### Heat capacity at 300 K and bulk modulus computed for a set of crystals with the rock-salt structure

Calculations with PBEsol in Quantum ESPRESSO 7.5 gave the heat capacity at 300 K and bulk modulus of the 13 crystals with the rock-salt structure listed here.

```
crystal  isobaric heat capacity at 300 K (J/(K·mol of atoms))  bulk modulus (GPa)
CsCl                                                    25.93                  15
CsF                                                     25.77                  26
PbSe                                                    25.38                  54
LaSb                                                    24.68                  58
YSb                                                     24.59                  65
YAs                                                     24.15                  83
YP                                                      23.11                  92
SrO                                                     22.90                  94
CdO                                                     22.93                 146
ZrP                                                     22.76                 147
YN                                                      21.02                 171
TiB                                                     19.40                 185
TiN                                                     18.68                 302
```

Bulk modulus and heat capacity at 300 K tended to move in opposite directions: where the bulk modulus was higher, the heat capacity at 300 K was mostly lower. CdO was an exception when compared with SrO. Its bulk modulus was higher, 146 GPa against 94 GPa, and yet its heat capacity at 300 K was higher, 22.93 J/(K·mol of atoms) against 22.90 J/(K·mol of atoms). For YN 21.02 J/(K·mol of atoms), YP 23.11 J/(K·mol of atoms), YAs 24.15 J/(K·mol of atoms), YSb 24.59 J/(K·mol of atoms), in which one element moved down its group, the heat capacity at 300 K went up at every step.